The band gaps of crystals that contain silicon

For 10 crystals that contain silicon, the band gaps were calculated with B3LYP using VASP, and the results are collected in the following table. Prior to the calculations reported here, each structure was relaxed with PBEsol. The mean atomic mass follows from the chemical formula alone and is not a result of the calculations.

| crystal | band gap (eV) | mean atomic mass (u) |
|---|---|---|
| Si3Ge5Sn2 (I-4m2) | 1.130 | 68.5 |
| SiGe3 (R3m) | 1.426 | 61.5 |
| Co2WSiO7 (Cm) | 3.659 | 40.2 |
| HfSi4GeN8 (P1) | 4.278 | 34.0 |
| Ge2SiN4 (Cc) | 4.359 | 32.8 |
| Si4GeSnO12 (C2) | 5.926 | 27.5 |
| TiSiO4 (P2) | 5.957 | 23.3 |
| Mg2SiO4 (I-42d) | 6.897 | 20.1 |
| SiO2 (fluorite) | 3.910 | 20.0 |
| SiO2 (P3_121) | 7.867 | 20.0 |

Among these crystals, the largest band gap belongs to SiO2 (P3_121) (7.867 eV) and the smallest band gap to Si3Ge5Sn2 (1.130 eV). Where the mean atomic mass is higher, the band gap is mostly smaller. Compared with SiO2 (fluorite), Si4GeSnO12 has the higher mean atomic mass (27.5 u against 20.0 u). Even so, its band gap is larger: 5.926 eV against 3.910 eV. Averaged over the 6 crystals that contain oxygen, the band gap is 5.703 eV. For the remaining crystals the mean is 2.798 eV.